This table lists the band gap and net spin moment per atom of 6 crystals of space group Fd-3m that contain oxygen. The values were calculated with r2SCAN in VASP 6.6.1. The crystal structures had been relaxed with PBEsol before these calculations. The mean atomic mass depends only on the chemical formula. It is therefore not a calculated property.

```
crystal   band gap (eV)  net moment per atom (μB)  mean atomic mass (u)
Cd2Re2O7          0.000                       0.4                 64.48
Mn2Cd2O7          0.000                       0.4                 40.61
RbRe2O6           0.000                       0.3                 61.54
Rh3O4             0.627                       0.0                 53.25
Co3O4             1.048                       0.4                 34.40
Y2Mn2O7           1.768                       0.5                 36.33
```

Crystals with a larger band gap tend to have a lower mean atomic mass. This is a general trend and not a strict rule. One exception can be seen when Rh3O4 is compared with Mn2Cd2O7. Rh3O4 has the larger band gap, 0.627 eV against 0.000 eV. But its mean atomic mass is higher, 53.25 u against 40.61 u.